For 11 crystals with the fluorite structure, density and lattice parameter a were calculated with MACE-MPA-0 using MACE 0.3.16. The results are listed below. Mean atomic mass comes directly from the chemical formula, not from the calculations.

| crystal | mean atomic mass (u) | density (g/cm³) | a (Å) |
|---|---|---|---|
| AuSn2 | 144.8 | 9.2 | 6.803 |
| IrSn2 | 143.2 | 10.9 | 6.397 |
| HfBr2 | 112.8 | 7.8 | 6.617 |
| WSi2 | 80.0 | 8.2 | 5.803 |
| SmH2 | 50.8 | 6.5 | 5.382 |
| LaH2 | 47.0 | 5.3 | 5.619 |
| TiCl2 | 39.6 | 3.3 | 6.202 |
| ZrH2 | 31.1 | 5.5 | 4.816 |
| YH2 | 30.3 | 4.2 | 5.221 |
| SrH2 | 29.9 | 3.0 | 5.866 |
| ScH2 | 15.7 | 2.9 | 4.764 |

In most pairs of crystals, the one with the larger lattice parameter a also has the higher mean atomic mass. SrH2 and SmH2 run against this tendency. SrH2 has the larger lattice parameter a, 5.866 Å against 5.382 Å, yet its mean atomic mass is lower: 29.9 u against 50.8 u.